# Calculated bulk modulus, refractive index and volume per atom for crystals that contain bismuth

PBEsol calculations with VASP 6.6.1 were performed for 11 crystals that contain bismuth, and the resulting bulk modulus, refractive index and volume per atom are given in the table. It is not shown by such calculations that all of these crystals can be produced, and several are known only from theory.

| crystal | bulk modulus (GPa) | long-wavelength refractive index | volume per atom (Å³) |
|---|---|---|---|
| Cs2AgBiCl6 (Fm-3m) | 30 | 2.11 | 30.40 |
| GaBiTeO6 (P312) | 145 | 2.27 | 12.88 |
| In3BiO6 (R3) | 146 | 2.38 | 13.59 |
| YBiO3 (P-3m1) | 139 | 2.47 | 14.25 |
| AlBiO3 (R3c) | 141 | 2.50 | 11.00 |
| Li2NbBiO6 (R-3) | 128 | 2.56 | 11.22 |
| Y3BiSeSO4 (Amm2) | 89 | 2.66 | 16.96 |
| BiO2 (C2/c) | 87 | 2.74 | 14.12 |
| Mg3BiH3 (Pm-3m) | 37 | 2.76 | 21.08 |
| NbBiO4 (Cmmm) | 164 | 2.81 | 14.01 |
| TiCoBi (half-Heusler) | 138 | 4.71 | 17.54 |

A broad inverse correlation between bulk modulus and volume per atom is observed, with a higher bulk modulus mostly going together with a smaller volume per atom. One counterexample is found in NbBiO4, whose bulk modulus is higher than that of AlBiO3 (164 GPa against 141 GPa) while its volume per atom is larger (14.01 Å³ against 11.00 Å³). Among the crystals listed, NbBiO4 exhibits the highest bulk modulus, at 164 GPa, while Cs2AgBiCl6 exhibits the lowest, at 30 GPa.